**Table of energy above the bulk, effective electron mass and band gap for sheets that contain bismuth**

For 11 sheets that contain bismuth, energy above the bulk, effective electron mass and band gap were calculated with r2SCAN+rVV10 in VASP 6.6.1 and are given in the table.

| crystal | form | energy above the bulk (J/m²) | electron mass (mₑ) | band gap (eV) |
|---|---|---|---|---|
| Bi3SbTe5Se | 2 layers | 0.3 | 0.110 | 0.742 |
| ScBiTe2S | single layer | 0.4 | 0.166 | 1.153 |
| SnBiSbTe4 | single layer | 0.3 | 0.130 | 0.859 |
| NbSn2BiO6 | 2 layers | 0.3 | 1.262 | 2.026 |
| AgBiP2Se6 | single layer | 0.3 | 0.523 | 1.839 |
| PbBi2Te4 | 2 layers | 0.3 | 0.107 | 0.925 |
| ScGeBiTe4 | single layer | 0.4 | 0.530 | 1.035 |
| Bi2BrClO2 | 2 layers | 0.4 | 0.272 | 2.751 |
| BiSbTe2S | 2 layers | 0.3 | 0.103 | 0.741 |
| BiSbTeSe2 | single layer | 0.3 | 0.113 | 1.131 |
| Bi2Te3 | 2 layers | 0.3 | 0.098 | 0.891 |

Of the crystals listed, NbSn2BiO6 had the largest effective electron mass, 1.262 mₑ, and Bi2Te3 the smallest effective electron mass, 0.098 mₑ. A tendency showed between band gap and effective electron mass: the two mostly rose together. Against this tendency, ScBiTe2S had a larger band gap than ScGeBiTe4 (1.153 eV and 1.035 eV) but a smaller effective electron mass (0.166 mₑ and 0.530 mₑ). Likewise, PbBi2Te4 had a larger band gap than SnBiSbTe4 (0.925 eV against 0.859 eV), while the effective electron mass of PbBi2Te4 (0.107 mₑ) was smaller than that of SnBiSbTe4 (0.130 mₑ). Crystals that contain tellurium, 8 in all, averaged 0.170 mₑ in effective electron mass, against 0.686 mₑ for the remaining ones.